Results for films with (100) faces that contain oxygen: minimum direct gap, surface energy and electron affinity

The table lists the minimum direct gap, surface energy and electron affinity of 18 films with (100) faces that contain oxygen. All values come from calculations with LDA in CP2K 2026.2.

| crystal | crystal structure | film | minimum direct gap (eV) | surface energy (J/m²) | electron affinity (eV) |
|---|---|---|---|---|---|
| VAlO4(100) | I-4m2 | 5.5 Å | 0.7 | 1.050 | 6.9 |
| SiO2(100) | rutile | 6.4 Å | 4.9 | 1.736 | 4.3 |
| BiPO4(100) | Cmcm | 10.5 Å | 3.1 | 0.556 | 4.7 |
| AlGaO3(100) | C2/m | 11.8 Å | 3.4 | 0.723 | 4.1 |
| SiGeO4(100) | P-42_1m | 6.5 Å | 3.2 | 1.489 | 5.6 |
| TiO2(100) | Pbcn | 6.8 Å | 2.5 | 1.633 | 5.6 |
| CaSO4(100) | Cmcm | 7.0 Å | 5.8 | 0.412 | 2.0 |
| Bi2SO2(100) | I4/mmm | 7.6 Å | 1.6 | 0.689 | 3.8 |
| BSbO4(100) | I-4 | 7.2 Å | 2.7 | 1.200 | 4.0 |
| HgSO4(100) | Pmn2_1 | 16.4 Å | 1.9 | 0.479 | 6.4 |
| SiGeN2O(100) | P2_1 | 19.1 Å | 3.5 | 1.897 | 3.8 |
| LaAlO3(100) | I4/mcm | 8.1 Å | 3.7 | 1.676 | 2.9 |
| Al2O3(100) | C2/m | 17.0 Å | 4.7 | 0.944 | 2.6 |
| Ga2O3(100) | C2/m | 12.1 Å | 2.2 | 0.770 | 5.2 |
| KLaTi2O6(100) | I-42m | 5.5 Å | 3.2 | 1.113 | 2.3 |
| SnSiO4(100) | Pmn2_1 | 5.9 Å | 1.6 | 1.306 | 6.4 |
| ZrO2(100) | P4_2/nmc | 7.2 Å | 3.4 | 1.426 | 2.8 |
| TiSiO4(100) | Cmmm | 6.3 Å | 3.5 | 0.862 | 4.9 |

The minimum direct gap ranges from 0.7 eV for VAlO4(100) to 5.8 eV for CaSO4(100). The table shows a tendency for the electron affinity to be smaller when the minimum direct gap is larger. SiO2(100) runs against this trend. Its minimum direct gap is larger than that of KLaTi2O6(100) (4.9 eV against 3.2 eV), yet its electron affinity is larger (4.3 eV against 2.3 eV).